Crystals that contain strontium: band gaps

The band gaps in this table come from PBE calculations in Elk and cover 12 crystals that contain strontium. The mean atomic mass is not a calculated result. It follows from the formula.

| crystal | mean atomic mass (u) | band gap (eV) |
|---|---|---|
| BaSrF4 (P4/mmm) | 50.2 | 6.46 |
| SrClF (P4/nmm) | 47.4 | 5.95 |
| BaSrHfTiO6 (F-43m) | 54.7 | 2.45 |
| SrTiO3 (Amm2) | 36.7 | 2.03 |
| BaSrTi2O6 (Fm-3m) | 41.7 | 1.78 |
| SrSnO3 (cubic perovskite) | 50.9 | 0.95 |
| Sr2ZnP2 (Ibam) | 60.5 | 0.79 |
| SrSn3 (Cu3Au type) | 110.9 | 0.00 |
| Sr3Ca5 (I4/mmm) | 57.9 | 0.00 |
| SrRu2As2 (I4/mmm) | 87.9 | 0.00 |
| SrSnPb2 (P4/mmm) | 155.2 | 0.00 |
| SrRuN2 (P4/nmm) | 54.2 | 0.00 |

Crystals with a higher mean atomic mass mostly have a smaller band gap, though not in every case. One case against the trend: for BaSrF4 the mean atomic mass is 50.2 u and the band gap is 6.46 eV, for SrTiO3 the mean atomic mass is 36.7 u and the band gap is 2.03 eV. The higher mean atomic mass here comes with the larger band gap.

I would not tell BaSrF4 and SrSnO3 apart by mean atomic mass (50.2 u and 50.9 u), but their band gap values, 6.46 eV and 0.95 eV, differ clearly. Of the entries, 3 contain barium. Their mean band gap is 3.56 eV, while the other crystals come to 1.08 eV.